# Gap between filled and empty levels and maximum shift of a host atom for silicon vacancies in crystals that contain nitrogen

The table lists gap between filled and empty levels and maximum shift of a host atom for 8 silicon vacancies in crystals that contain nitrogen, calculated with PBEsol in GPAW 26.7.0.

```
crystal     crystal structure                                      defect  gap between filled and empty levels (eV)  max. shift of a host atom (Å)
Ge2SiN4                  Imma                Si vacancy, cell of 27 atoms                                      1.80                           0.68
SiGeN2O                    Cm                Si vacancy, cell of 29 atoms                                      0.30                           0.28
MgSiN2                  I-42d                Si vacancy, cell of 31 atoms                                      0.23                           0.34
Si3GeSn2N8                 Pm  Si vacancy (site 3 of 3), cell of 27 atoms                                      0.14                           0.98
Si3Ge3N8                   C2  Si vacancy (site 1 of 2), cell of 27 atoms                                      0.00                           0.21
Si3N4                   I-43d                Si vacancy, cell of 27 atoms                                      0.00                           0.16
Si2GeN4                    Cc  Si vacancy (site 1 of 2), cell of 27 atoms                                      0.00                           0.21
Si5GeN8                  R-3m  Si vacancy (4-fold site), cell of 27 atoms                                      0.00                           0.23
```

By and large, the crystals with the larger maximum shift of a host atom are also those with the larger gap between filled and empty levels. The Si vacancy in Si3GeSn2N8 and the Si vacancy in SiGeN2O break the pattern. The maximum shift of a host atom of the Si vacancy in Si3GeSn2N8 is larger (0.98 Å against 0.28 Å), but its gap between filled and empty levels is smaller (0.14 eV against 0.30 eV).